For 10 films with (10-10) faces, the density of states near the Fermi level and work function were calculated with PBE in GPAW, and the table gathers the results. The structures themselves come from an earlier relaxation with PBEsol.

```
crystal           crystal structure                     film  DOS within 0.2 eV of the Fermi level (states/eV per atom)  work function (eV)
TiNbC2(10-10)                  R-3m                    3.6 Å                                                       0.38                3.60
Sc2In(10-10)                      –   9 Å, Sc at the surface                                                       0.94                3.70
Hf(10-10)                       hcp                    8.2 Å                                                       1.27                3.87
CoCu(10-10)                   P-3m1                    6.5 Å                                                       0.77                4.05
TaN(10-10)                NiAs type                   10.0 Å                                                       0.36                4.29
MoC(10-10)                NiAs type                   10.0 Å                                                       0.40                4.46
Al7Ga2Pt6(10-10)                  –  11 Å, Ga at the surface                                                       0.32                4.74
Al7Pt6Si2(10-10)                  –  11 Å, Si at the surface                                                       0.33                4.83
SiC(10-10)                NiAs type                   12.4 Å                                                       0.35                5.91
LiC6(10-10)                  P6/mmm                    3.7 Å                                                       0.18                6.24
```

A higher density of states near the Fermi level generally goes with a smaller work function here, although individual crystals may not follow it. The rule does not hold for every pair. Hf(10-10) has a higher density of states near the Fermi level than TiNbC2(10-10) (1.27 states/eV per atom against 0.38 states/eV per atom), yet a larger work function (3.87 eV against 3.60 eV). SiC(10-10) and Al7Ga2Pt6(10-10) also go against the trend: SiC(10-10) has the higher density of states near the Fermi level, 0.35 states/eV per atom against 0.32 states/eV per atom, yet its work function is larger than that of Al7Ga2Pt6(10-10), 5.91 eV against 4.74 eV. Across the table, work functions run from 3.60 eV for TiNbC2(10-10) to 6.24 eV for LiC6(10-10). The 4 crystals that contain carbon have a mean work function of 5.05 eV, against 4.25 eV for the rest.